# Crystals of three elements and their computed minimum direct gaps

Using SIESTA with PBE+D3(BJ), the minimum direct gaps were calculated for 13 crystals of three elements, and the table below presents them side by side. Before these calculations, the crystal structures had been relaxed with a different method, namely PBEsol. While the other values are calculated, the mean atomic mass simply follows from the chemical formula of each crystal.

```
crystal    structure  mean atomic mass (u)  minimum direct gap (eV)
Mg3B2O6         Pnnm                  17.3                     5.74
Cs2SnF6        P-3m1                  55.4                     5.58
Al3GaO6          R-3                  24.7                     4.94
Si2GeN4       P2_1/m                  26.4                     3.80
MgZn3S4       Pmn2_1                  43.6                     2.76
Al4Bi2O9        Pbam                  44.7                     2.72
Na2SnO2   P2_12_12_1                  39.3                     2.42
ZnGa2S4        I-42m                  47.6                     2.18
MgCdSe2        I-42d                  73.7                     1.76
MgCdSe2         P3m1                  73.7                     1.57
GeSnO4          Cmmm                  42.6                     0.74
GaAuS3            Cc                  72.6                     0.35
In2AsP          Pmm2                  83.9                     0.28
```

The two ends of the table in minimum direct gap are Mg3B2O6, with 5.74 eV, and In2AsP, with 0.28 eV, the former having the largest minimum direct gap and the latter the smallest minimum direct gap. On the whole, the mean atomic mass and the minimum direct gap move in opposite directions: where the mean atomic mass is higher, the minimum direct gap is mostly smaller, with some exceptions. A counterexample is provided by Cs2SnF6, whose mean atomic mass of 55.4 u is higher than the 39.3 u of Na2SnO2, while its minimum direct gap (5.58 eV) is nevertheless larger than the 2.42 eV of Na2SnO2.